For 10 oxygen vacancies, outward shift of the neighbours and defect formation energy were calculated with SevenNet-l3i5, using SevenNet. The table gives the results.

| crystal | crystal structure | defect | mean outward shift of neighbours (Å) | defect formation energy (eV) |
|---|---|---|---|---|
| K3TaNb2O9 | P4mm | O vacancy (site 3 of 6), cell of 29 atoms | 0.091 | 5.699 |
| SrCu2O3 | Cmmm | O vacancy (6-fold site), cell of 35 atoms | 0.024 | 2.664 |
| Mg2ZnO3 | C2/m | O vacancy (site 2 of 4), cell of 23 atoms | −0.001 | 6.053 |
| La2Ti2O7 | Cmc2_1 | O vacancy (site 1 of 7), cell of 43 atoms | −0.025 | 4.919 |
| SnO2 | P4_2/mnm | O vacancy, cell of 23 atoms | −0.032 | 1.757 |
| Al4SnO8 | C2/m | O vacancy (next to 4 Al), cell of 38 atoms | −0.043 | 7.166 |
| HfO2 | P4_2/nmc | O vacancy, cell of 23 atoms | −0.045 | 6.518 |
| Lu4NbAlO10 | Cc | O vacancy (site 4 of 10), cell of 31 atoms | −0.053 | 6.148 |
| SnSiO4 | P2_1 | O vacancy (site 2 of 4), cell of 23 atoms | −0.172 | 3.678 |
| K2Ge2Pb2O7 | P-3 | O vacancy (2-fold site), cell of 25 atoms | −0.528 | 3.734 |

Here the outward shift of the neighbours varies without a clear connection to the defect formation energy. The defect formation energy ranges from 1.757 eV for the O vacancy in SnO2 to 7.166 eV for the O vacancy in Al4SnO8.

The defects are neutral. Their energies refer to atoms exchanged with the pure elements.